For 8 crystals of the Cu3Au type, the mean nearest-neighbour distance, Fermi velocity and density of states near the Fermi level were calculated with MS2 in VASP. The results follow.

| crystal | mean nearest-neighbour distance (Å) | mean Fermi velocity (×10⁵ m/s) | DOS within 0.2 eV of the Fermi level (states/eV per atom) |
|---|---|---|---|
| TaRu3 | 2.7323 | 4.99 | 1.077 |
| Ni3P | 2.4330 | 2.19 | 1.017 |
| Ir3Mo | 2.7192 | 4.73 | 0.759 |
| Ir3W | 2.7186 | 4.81 | 0.666 |
| TaCo3 | 2.5364 | 3.20 | 0.575 |
| Cu3Pt | 2.5836 | 4.95 | 0.491 |
| Pt3Sn | 2.8226 | 3.22 | 0.301 |
| Ag3Au | 2.8723 | 10.85 | 0.260 |

Of all entries, Ag3Au has the largest mean nearest-neighbour distance, at 2.8723 Å. Ni3P has the smallest, at 2.4330 Å. Where the Fermi velocity is higher, the mean nearest-neighbour distance is mostly larger too. The trend does not hold for Cu3Pt against Pt3Sn. Although Cu3Pt has a higher Fermi velocity, 4.95 ×10⁵ m/s compared with 3.22 ×10⁵ m/s, its mean nearest-neighbour distance of 2.5836 Å is smaller than the 2.8226 Å of Pt3Sn.